Calculated band gap and mean nearest-neighbour distance for crystals that contain tin

Below are band gap and mean nearest-neighbour distance of 6 crystals that contain tin. None of the values is measured. They were computed in Quantum ESPRESSO with PBEsol.

| crystal | band gap (eV) | mean nearest-neighbour distance (Å) |
|---|---|---|
| Sr3Ti2SnO9 (Cmmm) | 2.46 | 2.0971 |
| Sn3Te2Se (P-3m1) | 0.00 | 3.0647 |
| NiCuSn2 (P-3m1) | 0.00 | 2.5572 |
| Si2GeSnO8 (P3) | 2.91 | 1.6826 |
| SiGeSn2C4 (P-4m2) | 1.15 | 2.0120 |
| GeSn3C2 (P3m1) | 0.00 | 2.2620 |

Sorting by mean nearest-neighbour distance roughly reverses the order by band gap. The crystals with a larger mean nearest-neighbour distance mostly show a smaller band gap. Not every pair fits. For Sr3Ti2SnO9, the mean nearest-neighbour distance is 2.0971 Å, larger than the 2.0120 Å of SiGeSn2C4. Its band gap of 2.46 eV is larger than the 1.15 eV of SiGeSn2C4.